The following table gives the band gaps for 8 crystals that contain sodium. The values are results of PBE+D3(BJ) calculations run in CP2K 2026.2. The crystal structures had been relaxed with PBEsol beforehand. The mean atomic mass in the table is not a calculated result but follows directly from the chemical formula.

| crystal | mean atomic mass (u) | band gap (eV) |
|---|---|---|
| Na3SbO3 (I-43m) | 34.1 | 3.06 |
| NaLaS2 (R-3m) | 56.5 | 2.44 |
| Ba3Na3BiP2 (P-6) | 83.5 | 0.50 |
| BaNaBi (P-62m) | 123.1 | 0.40 |
| Na3AuH4O4 (Cm) | 27.8 | 0.16 |
| NaAg4Bi2 (R-3m) | 124.6 | 0.00 |
| NaAg4As2 (R-3m) | 86.3 | 0.00 |
| Na2LiSbO4 (P-6m2) | 29.8 | 0.00 |

Knowledge of the mean atomic mass of a crystal in this table gives little indication of its band gap. The band gaps reported here are from PBE+D3(BJ), which usually gives smaller values than measurement. These calculations do not establish that each of the crystals can be prepared, and some have so far been described only on paper.